**Crystals of space group Fd-3m that contain tin: formation energy, density and lattice parameter a**

The table below gathers 8 crystals of space group Fd-3m that contain tin and gives their formation energy, density and lattice parameter a, all calculated with MACE-MPA-0 in MACE.

| crystal | formation energy (eV/atom) | density (g/cm³) | a (Å) |
|---|---|---|---|
| Ta2Sn2O7 | -2.40 | 7.67 | 10.72 |
| InSn | 0.02 | 7.08 | 9.57 |
| Sn2Sb2O7 | -1.53 | 6.59 | 10.61 |
| Lu2Sn2O7 | -2.76 | 8.42 | 10.33 |
| SnS2 | -0.39 | 4.24 | 10.46 |
| PbSnS2 | -0.47 | 6.18 | 11.88 |
| Sn2Bi2O7 | -1.66 | 8.30 | 10.71 |
| Sn2As2O7 | -1.26 | 5.96 | 10.36 |

There is a general trend linking the two properties. Crystals whose formation energy is higher mostly have a density that is lower. InSn and Sn2As2O7 go against the tendency: InSn has the higher formation energy of the two (0.02 eV/atom against -1.26 eV/atom), while its density is higher (7.08 g/cm³ against 5.96 g/cm³).